**Computed maximum gap near the Fermi level and outward shift of the neighbours across point defects in crystals that contain fluorine**

Below are 12 point defects in crystals that contain fluorine. For each, the table gives maximum gap near the Fermi level and outward shift of the neighbours, calculated with PBE in VASP.

```
crystal  crystal structure                                                                defect  max. gap near the Fermi level (eV)  mean outward shift of neighbours (Å)
CdF2              fluorite                                           F vacancy, cell of 23 atoms                               2.547                                   0.1
BaZnPF              P4/nmm                                           F vacancy, cell of 31 atoms                               0.333                                   0.0
LiF              rock salt                                          Li vacancy, cell of 31 atoms                               8.915                                   0.1
Li2HfF6              P-31m                                          Li vacancy, cell of 26 atoms                               7.538                                   0.1
MnCoF4                Cmm2                                   Mn-on-Co antisite, cell of 24 atoms                               0.797                                   0.0
KNiF3     cubic perovskite                                          Ni vacancy, cell of 39 atoms                               0.715                                   0.2
TlBiF4                P2_1                             F vacancy (site 2 of 4), cell of 23 atoms                               1.825                                  -0.1
MgF2                rutile  F vacancy, +1.5% biaxial strain in the (001) plane, cell of 23 atoms                               4.716                                   0.0
RhF3                  R-3c                                          Rh vacancy, cell of 31 atoms                               0.236                                   0.1
Ca3PbF8              Pm-3m                                   Pb-on-Ca antisite, cell of 24 atoms                               4.644                                   0.1
CaF2              fluorite                                           F vacancy, cell of 23 atoms                               5.309                                   0.0
CdSnF6                 R-3                                   Sn-on-Cd antisite, cell of 32 atoms                               2.342                                   0.1
```

Outward shift of the neighbours and maximum gap near the Fermi level do not follow each other in any clear way in this set. Of all the crystals here, the Li vacancy in LiF has the largest maximum gap near the Fermi level. Its value is 8.915 eV. The smallest maximum gap near the Fermi level is that of the Rh vacancy in RhF3, 0.236 eV.